The 10 films that contain tantalum in the table were treated with LDA in VASP 6.6.1, and their density of states near the Fermi level and work function are given as calculated. All structures were first relaxed with r2SCAN and then used for these calculations.

```
crystal           crystal structure    film  DOS within 0.2 eV of the Fermi level (states/eV per atom)  work function (eV)
Zr2TaC3(10-10)                P-3m1  11.2 Å                                                       0.41                3.83
TiTaAl2C4(010)                 C2/m   4.6 Å                                                       0.51                4.80
Ta2Ni3(100)                  P4/nmm   9.4 Å                                                       0.90                4.50
TaNb2CN2(110)                  I4mm   8.8 Å                                                       0.41                3.79
TaW(010)                       Cmme  11.5 Å                                                       0.81                5.05
TiTaSi2Ge2(100)                  C2   8.5 Å                                                       0.52                4.48
TiTaC2(110)                  P4/mmm   6.6 Å                                                       0.28                4.05
Mg2TaPt3(101)                P4/mmm  11.1 Å                                                       0.46                4.51
HfTa2Si6(001)                  C222  19.9 Å                                                       0.43                4.41
TiTa2Si3Ge3(001)                 C2   6.7 Å                                                       0.93                4.57
```

Among these crystals, the work function is largest for TaW(010) (5.05 eV) and smallest for TaNb2CN2(110) (3.79 eV). Crystals with a larger work function tend to have a higher density of states near the Fermi level as well. Compared with Ta2Ni3(100), TiTaAl2C4(010) has a larger work function (4.80 eV against 4.50 eV) but a lower density of states near the Fermi level (0.51 states/eV per atom against 0.90 states/eV per atom), contrary to the trend.